**Band gap, formation energy, density and mean nearest-neighbour distance of crystals of space group P6_3mc**

Here we turn to 16 crystals of space group P6_3mc, whose band gap, formation energy, density and mean nearest-neighbour distance were calculated with r2SCAN. All calculations were made in VASP 6.6.1, and the table below sets out the results.

```
crystal   band gap (eV)  formation energy (eV/atom)  density (g/cm³)  mean nearest-neighbour distance (Å)
HfGeO4             5.19                     -2.6647             3.47                                 1.77
Mg2ZnO3            2.63                     -2.5055             3.80                                 1.97
CrRuCN             0.00                      0.1869             8.10                                 1.99
CaAlAsO            2.53                     -2.0947             3.52                                 2.08
TaSbC2             0.00                      0.5374             6.89                                 2.10
HfC                1.08                     -0.6293            10.16                                 2.15
BaPtO3             2.32                     -1.7452             8.05                                 2.18
GeSn3C2            0.00                      0.7202             6.32                                 2.27
GePb3C2            0.00                      1.1345             8.71                                 2.38
Ga4SbP3            0.86                     -0.3933             4.62                                 2.40
Mg3TeSe2           2.36                     -1.3127             3.47                                 2.61
ScAuGe             0.00                     -0.8013             9.32                                 2.68
Na6ZnSe4           2.31                     -1.2173             3.25                                 2.69
LuScOs4            0.00                     -0.4384            16.03                                 2.71
LiZnSb             0.81                     -0.4594             5.32                                 2.73
YTeCl              1.98                     -2.0048             4.26                                 2.88
```

A larger band gap mostly goes together with a lower formation energy in this table, although some crystals depart from this. Exceptions exist, and Ga4SbP3 and ScAuGe provide one. Although Ga4SbP3 has the larger band gap of the two, 0.86 eV against 0.00 eV, its formation energy of -0.3933 eV/atom is higher than that of ScAuGe, -0.8013 eV/atom.